# Crystals that contain hafnium: calculated effective electron mass and band gap

Using VASP 6.6.1, I obtained the effective electron mass and band gap of 15 crystals that contain hafnium at the r2SCAN level. These calculated values are listed in the table. Before these calculations, I had relaxed all structures with PBE.

```
crystal     structure  electron mass (mₑ)  band gap (eV)
HfSi4Ge6Sn       C222                0.23           0.39
Mg2ZrHfO6      P4/mmm                0.29           1.40
HfSiSn2O8        Immm                0.31           2.50
Hf5SiN8          R-3m                0.37           1.51
ZrHfPb2O6         R3m                0.37           3.50
HfIn2GeO7          Cm                0.38           2.96
HfSi4PbN8          P1                0.45           1.17
Sr2CaHf2O7       I4mm                0.52           4.14
Hf2SiSnO8       I-4m2                0.58           3.93
BaSrHf2O6        Imm2                0.60           4.40
Hf2GeO6          C222                0.63           4.78
Sr2ZrHfO6        I4/m                0.67           4.34
ZrHfGe2O8          P2                0.68           3.95
Zr3Hf2O10      I4/mmm                0.97           3.87
ZrHfO4           R-3m                0.97           3.93
```

A similar band gap does not imply a similar effective electron mass here. The band gap of Hf2SiSnO8 is 3.93 eV and that of Zr3Hf2O10 is 3.87 eV, but their effective electron masses are 0.58 mₑ and 0.97 mₑ. I observe a general tendency for the effective electron mass to be larger in crystals whose band gap is larger, with some exceptions. An exception is BaSrHf2O6: its band gap of 4.40 eV is larger than that of Zr3Hf2O10 (3.87 eV), but its effective electron mass is smaller, 0.60 mₑ compared with 0.97 mₑ. A further exception is found for Hf2GeO6 and ZrHfO4: Hf2GeO6 has the larger band gap (4.78 eV against 3.93 eV), yet its effective electron mass of 0.63 mₑ is smaller than the 0.97 mₑ of ZrHfO4. Splitting the table, the 12 crystals that contain oxygen average 0.58 mₑ in effective electron mass, while the others average 0.35 mₑ.